Calculations with WC in GPAW gave the minimum direct gaps shown here. The table contains 6 crystals of space group P6_3/mmc. A prior relaxation with PBE provided the structures for these calculations. Unlike the other columns, the mean atomic mass is fixed by the formula.

```
crystal,mean atomic mass (u),minimum direct gap (eV)
Na3Sb,47.7,0.390
Si,28.1,0.920
PbSe,143.1,1.067
NaBiO2,66.0,1.803
LiBiO2,62.0,2.209
C,12.0,4.935
```

C has the largest minimum direct gap, with 4.935 eV. Na3Sb has the smallest, with 0.390 eV. No clear link between the mean atomic mass and the minimum direct gap appears in these data.